**Electron affinity, band gap and ionisation energy for a set of sheets that contain antimony**

This table gives the electron affinity, band gap and ionisation energy of 10 sheets that contain antimony. The figures were calculated, using LDA within PySCF. The geometries used here come from an earlier relaxation with PBE+D3(BJ).

```
crystal                         form  electron affinity (eV)  band gap (eV)  ionisation energy (eV)
BiSbTe3                 single layer                   4.547           0.78                     5.3
BiSb3Te4Se2                 2 layers                   4.667           0.41                     5.1
BiSbTe2Se                   2 layers                   4.753           0.43                     5.2
BiSb3Te2Se4             single layer                   4.854           0.80                     5.7
Bi2Sb2Te5Se                 2 layers                   4.748           0.43                     5.2
BiSb3Te6                single layer                   4.507           0.78                     5.3
Bi3SbTe6                    3 layers                   4.718           0.38                     5.1
BiSbTeSe2    turned 180°, Se over Te                   4.915           0.56                     5.5
Sb2Te3                      3 layers                   4.588           0.27                     4.9
BiSbSe3         parallel, Se over Se                   5.157           0.45                     5.6
```

Of the crystals listed, BiSb3Te2Se4 has the highest ionisation energy (5.7 eV) and Sb2Te3 the lowest (4.9 eV). The ionisation energy and the band gap tend to rise together: a higher ionisation energy mostly goes with a larger band gap. Compare BiSbSe3 with BiSbTe3. The ionisation energy is 5.6 eV for BiSbSe3 and 5.3 eV for BiSbTe3, so BiSbSe3 has the higher ionisation energy, but its band gap is smaller: 0.45 eV against 0.78 eV. Of the crystals in the table, 6 contain selenium. Their ionisation energy averages 5.4 eV, against 5.2 eV for the others.